We calculated band gaps for 11 crystals that contain sulfur with HSEsol in VASP 6.6.1, and the results are collected in the table below. All structures used here come from an earlier relaxation with PBE+D3(BJ). Keep in mind that the mean atomic mass is taken from the formula rather than calculated.

```
crystal	structure	band gap (eV)	mean atomic mass (u)
HgS	NiAs type	0.0	116.3
HgS	P3_221	2.1	116.3
W3MoTe2Se4S2	Pm	1.1	106.9
W2SeS3	P2_1/m	1.3	90.5
MoTeS	R3m	0.7	85.2
HfS2	CdI2 type	1.6	80.9
Ga4TeSe2S	P3m1	1.3	74.6
ZrSeS	C2/m	1.0	67.4
WMo3S8	Imm2	1.3	60.7
SiS2	Ibam	3.7	30.7
SiS2	Pa-3	0.0	30.7
```

Knowing the band gap of a crystal here tells you little about its mean atomic mass.